We ran PBE+D3(BJ) calculations in GPAW 26.7.0 for 10 crystals of two elements. The table gives the resulting density, volume per atom, density of states near the Fermi level and Fermi velocity for each of them.

```
crystal,structure,density (g/cm³),volume per atom (Å³),DOS within 0.2 eV of the Fermi level (states/eV per atom),mean Fermi velocity (×10⁵ m/s)
NiSe,P4/nmm,6.87,16.6,1.056,3.2
LaMg,CsCl type,4.58,29.6,1.003,3.8
NbS2,CdI2 type,4.77,18.2,0.542,4.8
AlSn,CsCl type,5.58,21.7,0.506,13.5
LuAu,CsCl type,14.51,21.3,0.478,7.3
AuSe,rock salt,11.41,20.1,0.469,10.7
Al2Pb,I4/mmm,6.73,21.5,0.468,11.3
GaP,WC type,4.86,17.2,0.412,10.5
Li3Hg,Fm-3m,5.70,16.1,0.394,8.2
SnP,rock salt,5.93,20.9,0.318,13.9
```

Across this set, knowing the density of a crystal says little about its density of states near the Fermi level. The density spans from 4.58 g/cm³ for LaMg up to 14.51 g/cm³ for LuAu.